The table lists the density, static permittivity and birefringence of 10 crystals of space group P3m1, all calculated with PBEsol in VASP 6.6.1.

```
crystal  density (g/cm³)  static relative permittivity  birefringence, extraordinary less ordinary index
ZnBeSe2              4.9                             9                                              0.07
Si5GeC6              3.7                            11                                              0.05
YBiO3                8.0                            36                                              0.00
RbKGeF6              3.8                             8                                             -0.02
MgZn3S4              3.6                             8                                             -0.02
MgZnS2               3.1                             8                                             -0.02
LaScO3               5.7                            24                                             -0.05
BaTiO3               5.7                            33                                             -0.06
Ca2AsI               3.5                            10                                             -0.16
ScGaO3               4.9                            25                                             -0.27
```

The 4 crystals that contain oxygen have a mean static permittivity of 30, the others one of 9. In most pairs of crystals, the one with the higher density also has the higher static permittivity. An exception appears between RbKGeF6 (density 3.8 g/cm³, static permittivity 8) and Ca2AsI (density 3.5 g/cm³, static permittivity 10). The density is higher for RbKGeF6, but its static permittivity is lower.